**Computed Poisson's ratio, transverse speed of sound and longitudinal speed of sound for crystals that contain oxygen**

What follows is a table of 13 crystals that contain oxygen with their Poisson's ratio, transverse speed of sound and longitudinal speed of sound, each value calculated with PBEsol in VASP.

| crystal | Poisson's ratio | transverse speed of sound (km/s) | longitudinal speed of sound (km/s) |
|---|---|---|---|
| SiGeSb2O (Cc) | 0.203 | 1.78 | 2.9 |
| Cs2CdS2O6 (R-3m) | 0.273 | 2.02 | 3.6 |
| Y3BiSeSO4 (Amm2) | 0.358 | 2.10 | 4.5 |
| Y3BiSe2O4 (Amm2) | 0.325 | 2.28 | 4.5 |
| Sr6SnPbO2 (Fm-3m) | 0.182 | 2.65 | 4.2 |
| GaBiTeO6 (P312) | 0.306 | 3.00 | 5.7 |
| TaNbIn2O8 (P2) | 0.330 | 3.07 | 6.1 |
| SiO2 (Ima2) | 0.216 | 3.17 | 5.3 |
| LiNO3 (R-3c) | 0.231 | 3.44 | 5.8 |
| ZnSiO3 (Amm2) | 0.326 | 3.46 | 6.8 |
| SnO2 (rutile) | 0.300 | 3.58 | 6.7 |
| SnSiO4 (I4_1/amd) | 0.309 | 4.07 | 7.7 |
| Mg3ZnO4 (P4/mmm) | 0.230 | 4.98 | 8.4 |

The longitudinal speed of sound follows the transverse speed of sound fairly well, in the sense that crystals whose transverse speed of sound is higher mostly have a higher longitudinal speed of sound too. Sr6SnPbO2 and Y3BiSeSO4 go against the trend. With a transverse speed of sound of 2.65 km/s, Sr6SnPbO2 lies above Y3BiSeSO4 at 2.10 km/s, while its longitudinal speed of sound is lower, at 4.2 km/s against 4.5 km/s.